This table collects effective electron mass, layer spacing and minimum direct gap for 9 sheets that contain antimony, all obtained from PBE+D3(BJ) calculations in the unnamed code.

```
crystal           form  electron mass (mₑ)  layer spacing (Å)  minimum direct gap (eV)
Bi2Sb2Te5Se   3 layers               0.087             10.027                      0.3
Bi3SbTe5Se    3 layers               0.107             10.088                      0.3
BiSbTe3       3 layers               0.088             10.098                      0.4
Sb4Se3S3      2 layers               0.140              9.549                      0.4
Sb2Te3        2 layers               0.089             10.015                      0.4
Bi3SbTe3Se3   2 layers               0.096              9.820                      0.5
InBi2SbTe4S2  2 layers               0.136              9.704                      0.7
ScSbTe3       2 layers               0.272             10.086                      0.7
BiSbS2I2      2 layers               0.306              8.429                      1.5
```

Crystals with a larger effective electron mass mostly have a larger minimum direct gap as well. Compare Bi3SbTe5Se and BiSbTe3. The effective electron mass is 0.107 mₑ for Bi3SbTe5Se and 0.088 mₑ for BiSbTe3, and the minimum direct gap is 0.3 eV for Bi3SbTe5Se and 0.4 eV for BiSbTe3. The crystal with the larger effective electron mass thus has the smaller minimum direct gap, against the tendency.